Crystals that contain nitrogen: Debye temperature and elastic constant C12

Using UPET 0.3.1 with PET-MAD-S 1.6, we calculated the Debye temperature and elastic constant C12 for 12 crystals that contain nitrogen. The table shows what came out.

```
crystal	structure	elastic Debye temperature (K)	C12 (GPa)
TaNb2V3N6	P-6	732.2	216
TaNbVN3	P-6	612.5	207
Al2W4CN	P-3m1	405.9	174
ScAl2GaN4	R-3m	916.8	132
Ge5SnN8	R-3m	721.0	119
B4PN3	P3m1	1440.4	118
MgZrN2	P3m1	559.8	111
MgSnN2	P3m1	490.3	92
Be2CdN2	P-3m1	596.8	85
HfTiSiN	R3m	466.7	84
YSc4N5	I4/m	813.2	77
Sc2GaN3	I4/mmm	790.8	46
```

The highest Debye temperature belongs to B4PN3 (1440.4 K). The lowest Debye temperature belongs to Al2W4CN (405.9 K). For these crystals, the Debye temperature and the elastic constant C12 seem to vary independently of each other. Compare TaNb2V3N6 and Ge5SnN8. Their Debye temperatures are close, at 732.2 K and 721.0 K, while the elastic constant C12 is 216 GPa for TaNb2V3N6 and 119 GPa for Ge5SnN8.